### Density, volume per atom and band gap for a set of crystals of space group I-4

This table contains density, volume per atom and band gap of 8 crystals of space group I-4. The values come from PBEsol calculations run in the unnamed plane-wave code. The column for mean atomic mass is computed from the formula alone.

```
crystal,density (g/cm³),mean atomic mass (u),volume per atom (Å³),band gap (eV)
LiAgB2S4,3.63,33.1,15.12,1.9
Al2CdSe4,4.53,68.9,25.25,2.0
LiAgB2O4,4.92,25.1,8.45,2.6
LiAgB2Se4,5.21,56.5,18.01,1.8
LiAgB2Te4,5.82,80.9,23.07,1.4
GaAg2BTe4,6.29,100.8,26.60,0.8
ZrHf2SiO8,7.95,50.4,10.52,4.2
TaWSi2C4,8.24,58.6,11.82,0.0
```

The largest volume per atom in the table belongs to GaAg2BTe4 (26.60 Å³), the smallest to LiAgB2O4 (8.45 Å³). A higher mean atomic mass mostly goes with a larger volume per atom in this table. Compared with Al2CdSe4, LiAgB2Te4 has a higher mean atomic mass (80.9 u against 68.9 u) but a smaller volume per atom (23.07 Å³ against 25.25 Å³), contrary to the tendency. These calculations do not show whether all of these crystals can be made. Some of them exist only on paper.